## The formation energy, c-axis lattice thermal conductivity at 300 K and minimum optical phonon frequency of crystals of space group P-3m1 from calculation

The following table reports calculated values of the formation energy, c-axis lattice thermal conductivity at 300 K and minimum optical phonon frequency for 12 crystals of space group P-3m1, obtained at the PET-OMat-S level in UPET.

\begin{tabular}{lrrr}
\hline
crystal & formation energy (eV/atom) & c-axis lattice thermal conductivity at 300 K (W/(m K)) & min. optical phonon at Γ (cm⁻¹) \\
\hline
LiIrS2 & -0.76 & 1.62 & 156.3 \\
Mg3P2 & -0.65 & 2.44 & 143.6 \\
NaIrS2 & -0.71 & 2.31 & 109.6 \\
NaLi2LaP2 & -0.94 & 1.18 & 108.8 \\
KIrS2 & -0.71 & 3.18 & 94.1 \\
NaLi2LaSb2 & -0.83 & 1.99 & 86.1 \\
BaZn2P2 & -0.65 & 2.96 & 76.4 \\
CaMg2Sb2 & -0.71 & 4.18 & 73.8 \\
BaCaLi2Sb2 & -0.95 & 1.56 & 67.8 \\
BaCd2P2 & -0.59 & 3.21 & 65.9 \\
BaCaLi2Bi2 & -0.81 & 1.76 & 58.3 \\
Ge3Sn & 0.04 & 12.47 & 33.5 \\
\hline
\end{tabular}

Of the crystals in the table, Ge3Sn has the highest c-axis lattice thermal conductivity at 300 K, at 12.47 W/(m K), while NaLi2LaP2 has the lowest, at 1.18 W/(m K). In most of these crystals a higher formation energy is matched by a higher c-axis lattice thermal conductivity at 300 K, although this holds as a tendency rather than a rule.

One departure from the trend concerns Mg3P2 and CaMg2Sb2. Although the formation energy of Mg3P2 is higher, at −0.65 eV/atom compared with −0.71 eV/atom, its c-axis lattice thermal conductivity at 300 K is lower, 2.44 W/(m K) against 4.18 W/(m K). Along the series LiIrS2 1.62 W/(m K), NaIrS2 2.31 W/(m K), KIrS2 3.18 W/(m K), where only one element changes down a group of the periodic table, the c-axis lattice thermal conductivity at 300 K rises at every step.